For 7 point defects in crystals that contain sulfur, the table lists the distance to the site's neighbours and substitution energy as computed with PBEsol. I ran all calculations in the unnamed plane-wave code.

| crystal | crystal structure | defect | mean distance to neighbours (Å) | substitution energy (eV) |
|---|---|---|---|---|
| Zn6Se5S | P3m1 | N-doped, cell of 48 atoms | 1.9753 | 3.20 |
| CuSbS2 | Pnma | C-doped, cell of 32 atoms | 2.0208 | 4.17 |
| Cu2HgGeS4 | Pmn2_1 | Si-doped, cell of 32 atoms | 2.1616 | -0.84 |
| ZnCu2GeS4 | I-42m | Si-doped, cell of 40 atoms | 2.1638 | -0.82 |
| SnS2 | Fd-3m | C-doped, cell of 24 atoms | 2.2129 | 5.24 |
| Cd2TeS | P3m1 | Mn-doped, +3% biaxial strain in the (0001) plane, cell of 36 atoms | 2.5647 | 0.78 |
| Pb5TeSeS3 | R3m | In-doped, cell of 40 atoms | 2.7451 | 0.59 |

In terms of distance to the site's neighbours, In-doped Pb5TeSeS3 (2.7451 Å) and N-doped Zn6Se5S (1.9753 Å) mark the two ends of the set. Within this table, the distance to the site's neighbours and the substitution energy appear to be unrelated. Here the defects carry no charge, and atoms removed or added are exchanged with the pure elements.